Here are 8 crystals that contain scandium with their heat capacity at 300 K, shear modulus and Grüneisen parameter. The values come from PBEsol calculations run in Quantum ESPRESSO. The mean atomic mass is simply taken from each formula and isn't part of the calculated results.

```
crystal            isobaric heat capacity at 300 K (J/(K·mol of atoms))  shear modulus (GPa)  Grüneisen parameter at 300 K  mean atomic mass (u)
ScInPd2 (Heusler)                                                 25.01                42.71                           2.3                  93.2
ScAg2 (I4/mmm)                                                    24.72                40.74                           1.9                  86.9
LaScAs2 (P4/mmm)                                                  24.60                45.44                           1.9                  83.4
Sc2SbP (P4/mmm)                                                   23.74                48.10                           1.8                  60.7
Sc6In2CN (Fm-3m)                                                  22.14                89.12                           1.3                  52.5
ScGaN2 (Cm)                                                       18.65                61.86                           1.0                  35.7
ScInSi2O7 (C2)                                                    17.04                67.01                           0.4                  29.8
ScAlN2 (C2/m)                                                     17.56                82.35                           1.3                  25.0
```

- Crystals with a higher shear modulus mostly have a lower mean atomic mass, though not in every case.
- Compare Sc6In2CN and ScInSi2O7: Sc6In2CN has a shear modulus of 89.12 GPa and ScInSi2O7 one of 67.01 GPa, so Sc6In2CN has the higher shear modulus. Its mean atomic mass is higher, though: 52.5 u for Sc6In2CN, 29.8 u for ScInSi2O7.
- The highest shear modulus belongs to Sc6In2CN (89.12 GPa), the lowest to ScAg2 (40.74 GPa).
- Mean shear modulus: 77.78 GPa for the 3 crystals that contain nitrogen, 48.80 GPa for all others.